**Calculated lattice parameter c and longitudinal speed of sound of crystals of space group P3m1 that contain sulfur**

The table below lists the lattice parameter c and longitudinal speed of sound of 12 crystals of space group P3m1 that contain sulfur, all calculated with r2SCAN in GPAW.

| crystal | c (Å) | longitudinal speed of sound (km/s) |
|---|---|---|
| MgZn2S3 | 9.5048 | 5.707 |
| MgSnPbS3 | 9.9871 | 4.497 |
| Zn2Cd2SeS3 | 13.3389 | 4.431 |
| Zn3HgSeS3 | 13.1306 | 4.370 |
| Zn3HgSe2S2 | 13.1721 | 4.194 |
| Cd3TeS2 | 10.5776 | 3.760 |
| Cd3HgSeS3 | 13.7582 | 3.745 |
| Cd4TeSeS2 | 14.0822 | 3.714 |
| Zn2HgTe2S | 10.5508 | 3.481 |
| Pb3TeSeS | 10.7645 | 3.315 |
| Sn3TeSeS | 10.7485 | 3.195 |
| Hg3TeSeS | 10.8341 | 2.902 |

The highest longitudinal speed of sound in the table belongs to MgZn2S3 (5.707 km/s), the lowest longitudinal speed of sound to Hg3TeSeS (2.902 km/s). In this table the lattice parameter c and the longitudinal speed of sound do not seem to be related in any clear way. The mean longitudinal speed of sound is 3.394 km/s for the 6 crystals that contain tellurium and 4.491 km/s for all other crystals in the table. These results don't settle whether each crystal can be made. Some of them have only ever existed on paper.